The density of states near the Fermi level and Fermi velocity given here for 13 crystals of space group R-3m are calculated values (TPSS, VASP). The calculations used crystal structures that had been relaxed with PBEsol. The mean atomic mass in the table is determined by the composition alone and is not an output of the calculations.

```
crystal  mean atomic mass (u)  DOS within 0.2 eV of the Fermi level (states/eV per atom)  mean Fermi velocity (×10⁵ m/s)
TaVS2                   74.00                                                      0.906                            3.45
CoIr                   125.58                                                      1.314                            4.16
TiMo                    71.91                                                      1.215                            4.18
MnCoS2                  44.50                                                      0.561                            4.22
AlMo3                   78.71                                                      0.819                            4.29
AlRe3                  146.40                                                      0.721                            4.74
In2CO                   64.41                                                      0.184                            4.92
LaPd2Si                 94.96                                                      0.529                            5.69
LaPt2Si                139.29                                                      0.441                            6.30
Hf2BO                   95.95                                                      0.303                            6.57
Hf2NO                   96.75                                                      0.401                            7.01
HfTaC2                  95.87                                                      0.272                            7.61
AlAg                    67.43                                                      0.341                            9.42
```

With 9.42 ×10⁵ m/s, the Fermi velocity of AlAg is the highest in the set. With 3.45 ×10⁵ m/s, that of TaVS2 is the lowest. In general, the Fermi velocity is lower where the density of states near the Fermi level is higher. Hf2NO and In2CO do not follow this trend. Hf2NO has the higher density of states near the Fermi level (0.401 states/eV per atom against 0.184 states/eV per atom), but its Fermi velocity is higher (7.01 ×10⁵ m/s against 4.92 ×10⁵ m/s).